**Data on mean nearest-neighbour distance and effective electron mass for crystals of space group P-4m2**

Using GPAW with PBEsol+D3(BJ), we calculated the mean nearest-neighbour distance and effective electron mass of 6 crystals of space group P-4m2, and the results are collected in the table.

| crystal | mean nearest-neighbour distance (Å) | electron mass (mₑ) |
|---|---|---|
| ZnHgS2 | 2.3648 | 0.079 |
| GePbC2 | 2.0628 | 0.083 |
| MgHgS2 | 2.4486 | 0.155 |
| RbCaInP2 | 2.8181 | 0.208 |
| Mg2SeS | 2.4613 | 0.245 |
| GaAl3N4 | 1.8985 | 0.368 |

Here, mean nearest-neighbour distance and effective electron mass show no consistent connection. Among all entries, RbCaInP2 shows the largest mean nearest-neighbour distance (2.8181 Å) and GaAl3N4 the smallest (1.8985 Å).